Lattice parameter a and elastic constant C44 in a set of crystals with the bcc structure

The table below gives the lattice parameter a and elastic constant C44 of 9 crystals with the bcc structure. I calculated all values with PET-OMat-S in UPET 0.3.1.

```
crystal  a (Å)  C44 (GPa)
Mo        3.16      93.22
Cr        2.85      95.51
Sn        3.81       8.86
Ag        3.30      51.01
Sr        4.76      12.69
Tl        3.97       2.95
Mg        3.56      31.01
Ta        3.32      38.41
K         5.26       2.41
```

The elastic constant C44 is highest for Cr and lowest for K, with values of 95.51 GPa and 2.41 GPa. A higher elastic constant C44 usually goes with a smaller lattice parameter a in this table. Compared with Sn, Sr has a higher elastic constant C44, 12.69 GPa against 8.86 GPa. Its lattice parameter a, however, is larger: 4.76 Å for Sr and 3.81 Å for Sn.